Below are calculated volume per atom, band gap and refractive index for 18 crystals that contain lithium. Method: PBEsol, program: VASP 6.6.1.

```json
[
  {"crystal": "Li2SnF6", "structure": "P-31m", "volume per atom (Å³)": 10.78, "band gap (eV)": 5.1, "long-wavelength refractive index": 1.509},
  {"crystal": "Cs3LiF4", "structure": "Pm-3m", "volume per atom (Å³)": 23.99, "band gap (eV)": 4.3, "long-wavelength refractive index": 1.527},
  {"crystal": "LiPF4", "structure": "P-43m", "volume per atom (Å³)": 13.48, "band gap (eV)": 3.3, "long-wavelength refractive index": 1.578},
  {"crystal": "NaLi3O2", "structure": "Pn-3m", "volume per atom (Å³)": 9.91, "band gap (eV)": 3.8, "long-wavelength refractive index": 1.735},
  {"crystal": "Li4ZnCdCl8", "structure": "F-43m", "volume per atom (Å³)": 20.17, "band gap (eV)": 3.9, "long-wavelength refractive index": 1.798},
  {"crystal": "LiHS", "structure": "Pmc2_1", "volume per atom (Å³)": 15.18, "band gap (eV)": 3.3, "long-wavelength refractive index": 1.812},
  {"crystal": "Li2AgCl3", "structure": "Immm", "volume per atom (Å³)": 17.93, "band gap (eV)": 2.5, "long-wavelength refractive index": 1.935},
  {"crystal": "Li8TeO3", "structure": "Pm-3m", "volume per atom (Å³)": 11.44, "band gap (eV)": 1.6, "long-wavelength refractive index": 1.965},
  {"crystal": "LiGaO2", "structure": "I4_1/amd", "volume per atom (Å³)": 8.72, "band gap (eV)": 3.3, "long-wavelength refractive index": 2.002},
  {"crystal": "Li8TeS3", "structure": "Pm-3m", "volume per atom (Å³)": 16.80, "band gap (eV)": 2.4, "long-wavelength refractive index": 2.073},
  {"crystal": "Li2CuBr3", "structure": "P-3m1", "volume per atom (Å³)": 19.31, "band gap (eV)": 2.0, "long-wavelength refractive index": 2.137},
  {"crystal": "LiMg2AlSe4", "structure": "I-42m", "volume per atom (Å³)": 24.60, "band gap (eV)": 2.7, "long-wavelength refractive index": 2.208},
  {"crystal": "Li8Te3O", "structure": "Pm-3m", "volume per atom (Å³)": 18.13, "band gap (eV)": 1.4, "long-wavelength refractive index": 2.259},
  {"crystal": "LiMgN", "structure": "P4_2/mmc", "volume per atom (Å³)": 10.30, "band gap (eV)": 2.1, "long-wavelength refractive index": 2.259},
  {"crystal": "LiTaO3", "structure": "cubic perovskite", "volume per atom (Å³)": 12.16, "band gap (eV)": 2.3, "long-wavelength refractive index": 2.306},
  {"crystal": "BaCaLi2H6", "structure": "Fm-3m", "volume per atom (Å³)": 10.77, "band gap (eV)": 1.7, "long-wavelength refractive index": 2.329},
  {"crystal": "KLiTaNbO6", "structure": "F-43m", "volume per atom (Å³)": 12.41, "band gap (eV)": 1.8, "long-wavelength refractive index": 2.417},
  {"crystal": "Li2Ga2TeSe3", "structure": "C2", "volume per atom (Å³)": 24.49, "band gap (eV)": 2.0, "long-wavelength refractive index": 2.547}
]
```

As a rule, though with exceptions, the refractive index is lower where the band gap is larger. This does not hold for LiTaO3 and Li8TeO3, though: the band gap of LiTaO3 is larger (2.3 eV compared with 1.6 eV), yet its refractive index is higher than that of Li8TeO3 (2.306 compared with 1.965). The same thing happens with Li2Ga2TeSe3 and Li8Te3O. With 2.0 eV, Li2Ga2TeSe3 has the larger band gap (against 1.4 eV for Li8Te3O), but its refractive index is higher: 2.547 against 2.259.

With PBEsol, calculated band gaps are typically on the small side compared with measurement.